# Calculated densities of states near the Fermi level of crystals of three elements

For 10 crystals of three elements, the densities of states near the Fermi level given below were obtained from PBEsol calculations performed with CP2K 2026.2. Prior to these calculations, the geometries were relaxed with r2SCAN. The mean atomic mass listed in the table follows from the composition and requires no calculation.

| crystal | structure | mean atomic mass (u) | DOS within 0.2 eV of the Fermi level (states/eV per atom) |
|---|---|---|---|
| TiAlAg | P6_3/mmc | 61 | 1.0 |
| ZrRuAs | P-62m | 89 | 0.7 |
| AlGaCo2 | P4/mmm | 54 | 0.6 |
| Al4CoIr2 | R-3m | 79 | 0.5 |
| HfTiSi2 | P2_1/m | 71 | 0.3 |
| ZrTiN2 | P-6m2 | 42 | 0.3 |
| Ta2GeC | Immm | 112 | 0.3 |
| CoPtSi2 | Pmc2_1 | 78 | 0.2 |
| NiIrSi2 | Pmn2_1 | 77 | 0.2 |
| TaNbN2 | P-6m2 | 75 | 0.1 |

The density of states near the Fermi level ranges from 0.1 states/eV per atom for TaNbN2 to 1.0 states/eV per atom for TiAlAg. Within this set, the mean atomic mass does not vary in any consistent way with the density of states near the Fermi level.